# Calculated surface energy, work function and mean nearest-neighbour distance for films that contain gold

This table lists the surface energy, work function and mean nearest-neighbour distance of 9 films that contain gold. All values were calculated with PBEsol in the unnamed code.

| crystal | crystal structure | film | surface energy (J/m²) | work function (eV) | mean nearest-neighbour distance (Å) |
|---|---|---|---|---|---|
| In2AgAuO4(11-20) | P-6m2 | 8.2 Å | 0.9 | 4.60 | 2.0553 |
| Mn2NiAuSb2(11-20) | R3m | 6.4 Å | 1.1 | 4.53 | 2.5101 |
| Cu3AuSn4(10-10) | P-3m1 | 3.6 Å | 0.7 | 4.38 | 2.5668 |
| CuAuSn2(10-10) | P-3m1 | 14.7 Å | 0.8 | 4.32 | 2.6400 |
| CuAuPdSn2(11-20) | P3m1 | 4.4 Å | 0.8 | 4.49 | 2.6602 |
| AuSnSb(001) | P2_13 | 13.3 Å | 0.5 | 4.33 | 2.6879 |
| AgAu2Pt3(100) | C2 | 4.6 Å | 1.3 | 5.49 | 2.7260 |
| TiAu4(101) | I4/m | 13.5 Å | 1.7 | 5.15 | 2.7446 |
| Au2Pd(001) | I4/mmm | 18.1 Å | 1.3 | 5.36 | 2.7846 |

In most cases a higher surface energy goes with a larger work function. Compare CuAuSn2(10-10) with Cu3AuSn4(10-10). The surface energy is 0.8 J/m² for CuAuSn2(10-10) and 0.7 J/m² for Cu3AuSn4(10-10). By the tendency, you would expect the opposite of what we find: the work function of CuAuSn2(10-10) is smaller, 4.32 eV against 4.38 eV. The highest surface energy belongs to TiAu4(101) (1.7 J/m²). The lowest surface energy belongs to AuSnSb(001) (0.5 J/m²). The mean surface energy is 0.7 J/m² for the 4 crystals that contain tin. It is 1.3 J/m² for all the others.